# Calculated effective hole mass, mean nearest-neighbour distance and formation energy of crystals that contain germanium

This table collects the calculated effective hole mass, mean nearest-neighbour distance and formation energy of 15 crystals that contain germanium. All values come from r2SCAN calculations carried out in VASP.

```
crystal       structure  hole mass (mₑ)  mean nearest-neighbour distance (Å)  formation energy (eV/atom)
Hf2SiGeO8           I-4           1.504                                 1.79                     −3.1690
Zr2SiGeO8         I-4m2           2.672                                 1.76                     −3.1414
LuNbSiGeO8        I-4m2           4.541                                 1.76                     −2.8839
Si6GeSnO16         C2/m           1.294                                 1.79                     −2.5869
ZrSi2GeO8         I-42m           2.037                                 1.75                     −2.5339
SrGeH2O4          I-42d           2.966                                 1.45                     −2.0006
SiGeS2O2             C2           1.232                                 1.82                     −1.4267
GeSnO3             Amm2           1.481                                 1.96                     −1.4072
Mg4Si3GeN8           P1           1.565                                 1.83                     −1.2573
ZnGe2O3            C2/m           1.197                                 1.99                     −1.2506
Mn2Cu4SiGeS8         Pm           0.613                                 2.24                     −0.6694
SrGeTeS6          P-31c           1.847                                 2.46                     −0.4663
GeSn3Se4           Imma           0.136                                 2.69                     −0.3290
Ge3Sn2Te4Se          Cm           0.134                                 2.81                     −0.1363
Si11Ge             P3m1           0.246                                 2.36                      0.0173
```

The values of effective hole mass span the interval between Ge3Sn2Te4Se, with 0.134 mₑ, and LuNbSiGeO8, with 4.541 mₑ. There is a general tendency for a larger mean nearest-neighbour distance to be accompanied by a smaller effective hole mass. SrGeTeS6 is an exception: its mean nearest-neighbour distance is larger than that of SiGeS2O2 (2.46 Å against 1.82 Å), yet its effective hole mass is larger (1.847 mₑ against 1.232 mₑ).